**Formation energy and minimum direct gap of crystals that contain oxygen**

Here we look at 16 crystals that contain oxygen. The table shows their formation energy and minimum direct gap. We calculated these values with PBEsol, using SIESTA. Note the mean atomic mass in the table. It depends only on the formula and is not a calculation result.

| crystal | structure | formation energy (eV/atom) | mean atomic mass (u) | minimum direct gap (eV) |
|---|---|---|---|---|
| Zr3HfO8 | P-42m | -3.6071 | 48.35 | 4.12 |
| Hf3TiO8 | C222 | -3.5413 | 59.28 | 3.02 |
| Ba3ZrTi2O9 | P4/mmm | -3.4934 | 49.53 | 1.94 |
| LaLuAl2O6 | Fm-3m | -3.4644 | 46.38 | 3.19 |
| LuAlO3 | I4/mcm | -3.3851 | 49.99 | 3.90 |
| ZrHfSi2O8 | I-4 | -3.3228 | 37.82 | 4.44 |
| La2HfZnO6 | Fm-3m | -3.0830 | 61.77 | 2.45 |
| LaY2GaO6 | P3m1 | -3.0578 | 48.24 | 2.14 |
| BaHfSO2 | P4/mmm | -2.9060 | 75.98 | 2.27 |
| Ba2TaBiO6 | Fm-3m | -2.6799 | 76.06 | 2.60 |
| K2NaNb3O9 | P3m1 | -2.6623 | 34.93 | 2.14 |
| TaRhO4 | I4_1md | -2.1648 | 57.98 | 0.89 |
| MgZn3O4 | Cmmm | -1.9744 | 35.56 | 1.49 |
| MgZn3O4 | P-4m2 | -1.8364 | 35.56 | 1.31 |
| SrAu2O4 | I4_1/a | -1.2423 | 77.94 | 1.50 |
| RbAuO2 | Cmcm | -0.8342 | 78.61 | 1.70 |

Which crystal has the largest minimum direct gap? The answer is ZrHfSi2O8, with 4.44 eV. The smallest minimum direct gap is found for TaRhO4, with 0.89 eV. There is a tendency in the table. Crystals with a larger minimum direct gap generally show a lower formation energy. It holds for most crystals, but not necessarily for all. Take Ba2TaBiO6 and Ba3ZrTi2O9 as a counterexample. Their minimum direct gap values are 2.60 eV and 1.94 eV. Their formation energy values are -2.6799 eV/atom and -3.4934 eV/atom. So Ba2TaBiO6 has the larger minimum direct gap, but its formation energy is higher.